### Band gap and net spin moment per atom for a set of crystals of space group R3c that contain oxygen

The table below lists the band gap and net spin moment per atom of 7 crystals of space group R3c that contain oxygen, all calculated with LAK in VASP 6.6.1. Before these calculations, all structures were relaxed with a different method, r2SCAN.

| crystal | band gap (eV) | net moment per atom (μB) |
|---|---|---|
| MnFeO3 | 0.0 | 1.7 |
| CrBiO3 | 2.7 | 0.0 |
| VCrO3 | 0.6 | 1.0 |
| TiMnO3 | 1.8 | 0.0 |
| InFeO3 | 1.5 | 1.0 |
| BiFeO3 | 2.2 | 0.0 |
| TiIrO3 | 0.0 | 0.2 |

Crystals with a larger band gap tend to have a smaller net spin moment per atom. Contrary to this tendency, VCrO3 has a larger band gap than TiIrO3 (0.6 eV against 0.0 eV), while its net spin moment per atom is larger (1.0 μB against 0.2 μB).